Distance to the site's neighbours and substitution energy across silicon-doped crystals that contain arsenic

I ran PBE calculations in GPAW on 12 silicon-doped crystals that contain arsenic, and the table below collects their distance to the site's neighbours and substitution energy.

| crystal | crystal structure | defect | mean distance to neighbours (Å) | substitution energy (eV) |
|---|---|---|---|---|
| BeGeAs2 | R3m | Si-doped, cell of 28 atoms | 2.41 | −0.096 |
| AlAs | zinc blende | Si-doped, cell of 54 atoms | 2.44 | 2.096 |
| InAs | zinc blende | Si-doped, cell of 32 atoms | 2.59 | 1.414 |
| Li2Mg3As2S | P4/mmm | Si-doped, cell of 32 atoms | 2.76 | 1.883 |
| Al2BAs3 | P3m1 | Si-doped, cell of 24 atoms | 2.01 | 1.350 |
| GaAs | zinc blende | Si-doped, cell of 32 atoms | 2.44 | 1.300 |
| TaNb2AsP2 | Cm | Si-doped, cell of 36 atoms | 2.60 | 1.438 |
| GaInAs2 | R3m | Si-doped, cell of 28 atoms | 2.47 | 1.252 |
| GaAlAs2 | P-4m2 | Si-doped, +2% biaxial strain in the (001) plane, cell of 32 atoms | 2.45 | 1.757 |
| AlInAsP | P3m1 | Si-doped, cell of 36 atoms | 2.51 | 1.437 |
| La6GaAs | P4/mmm | Si-doped, cell of 32 atoms | 3.43 | 1.036 |
| Na2LiGaAs2 | Cmce | Si-doped, cell of 24 atoms | 2.62 | 1.948 |

I find the largest distance to the site's neighbours for Si-doped La6GaAs (3.43 Å) and the smallest for Si-doped Al2BAs3 (2.01 Å). There is no evident trend connecting the substitution energy with the distance to the site's neighbours in these data. For the 4 entries that contain aluminium, the mean distance to the site's neighbours comes to 2.35 Å. For the others it is 2.67 Å. I treat the defects as neutral, with energies for exchange of atoms with the pure elements.